This table collects RPBE results for the band gap and lattice parameter a of 8 crystals of space group I-4m2. I performed the calculations with Quantum ESPRESSO 7.5.

| crystal | band gap (eV) | a (Å) |
|---|---|---|
| ZrTiO4 | 2.204 | 3.940 |
| ZrHfO4 | 4.094 | 4.048 |
| ZrSiO4 | 3.290 | 3.778 |
| TiSiN | 0.000 | 4.466 |
| ZrGeO4 | 2.786 | 3.886 |
| LaFePtSi2 | 0.000 | 4.117 |
| LaFePtSn2 | 0.000 | 4.647 |
| TiMoN | 0.000 | 4.260 |

Crystals with a larger band gap tend to have a smaller lattice parameter a. An exception is found for ZrHfO4 and ZrGeO4: the band gap of ZrHfO4 is larger (4.094 eV against 2.786 eV), yet its lattice parameter a is larger (4.048 Å against 3.886 Å). The 4 crystals that contain oxygen have a mean band gap of 3.094 eV, against 0.000 eV for the rest.